### Ionisation energy, band gap and electron affinity in films with (110) faces from calculations

Here, 12 films with (110) faces are listed with their ionisation energy, band gap and electron affinity. Each value was computed with r2SCAN in VASP 6.6.1. The atomic positions and cells were relaxed with PBEsol beforehand.

| crystal | crystal structure | film | ionisation energy (eV) | band gap (eV) | electron affinity (eV) |
|---|---|---|---|---|---|
| AlSb(110) | zinc blende | 8.7 Å | 5.11 | 0.93 | 4.2 |
| GaP(110) | zinc blende | 7.7 Å | 5.60 | 1.45 | 4.1 |
| InAlN2(110) | I-42d | 10.0 Å | 5.51 | 1.38 | 4.1 |
| In5Sb2As3(110) | – | 11 Å, Sb at the surface | 4.66 | 0.71 | 4.0 |
| ZrSiO4(110) | F-43m | 5.8 Å | 5.53 | 1.63 | 3.9 |
| InP(110) | – | 8 Å, P at the surface | 5.46 | 1.61 | 3.8 |
| In5Bi2Sb3(110) | – | 12 Å, Bi at the surface | 4.33 | 0.76 | 3.6 |
| BeSe(110) | zinc blende | 10.9 Å | 6.25 | 2.84 | 3.4 |
| Pb2TeS(110) | P4/mmm | 6.3 Å | 4.46 | 1.13 | 3.3 |
| PbSnS2(110) | P4/mmm | 11.7 Å | 4.30 | 1.27 | 3.0 |
| LaSb(110) | rock salt | 4.6 Å | 4.03 | 1.05 | 3.0 |
| Y2Sc3N5(110) | I4/mmm | 7.0 Å | 3.31 | 0.56 | 2.7 |

In most cases, a larger electron affinity goes with a higher ionisation energy. One exception can be seen when AlSb(110) is compared with BeSe(110). AlSb(110) has the larger electron affinity, 4.2 eV against 3.4 eV. But its ionisation energy is lower, 5.11 eV against 6.25 eV.